All values of elastic constant C12 and density in this table come from MACE-MPA-0 calculations performed with MACE 0.3.16 on 12 crystals of two elements.

\begin{tabular}{lrr}
\hline
crystal & C12 (GPa) & density (g/cm³) \\
\hline
LiPt (CsCl type) & 86.07 & 13.053 \\
Ru3W (Cu3Au type) & 225.89 & 13.866 \\
ZrMo2 (cubic Laves) & 136.23 & 8.549 \\
HfMn (CsCl type) & 72.48 & 12.144 \\
NbP (I4\_1md) & 145.95 & 6.617 \\
TiW2 (CdI2 type) & 183.80 & 14.295 \\
Zr3N (R-3c) & 102.51 & 6.555 \\
NbIr (P4/mmm) & 142.91 & 14.597 \\
Si4Ge (R-3m) & 51.64 & 2.932 \\
AlAs (NiAs type) & 57.58 & 4.561 \\
KC (I4\_1/acd) & 26.69 & 1.620 \\
NbSi2 (P6\_222) & 104.80 & 5.621 \\
\hline
\end{tabular}

In most cases, a higher elastic constant C12 goes together with a higher density. An exception is NbP: its elastic constant C12 (145.95 GPa) is higher than that of LiPt (86.07 GPa), yet its density, 6.617 g/cm³, is lower than that of LiPt (13.053 g/cm³).

NbSi2 and HfMn provide a further exception: with 104.80 GPa, the elastic constant C12 of NbSi2 is higher than the 72.48 GPa of HfMn, while the density of NbSi2, at 5.621 g/cm³, is lower than that of HfMn (12.144 g/cm³). Among these crystals, NbIr has the highest density, 14.597 g/cm³, and KC the lowest density, 1.620 g/cm³.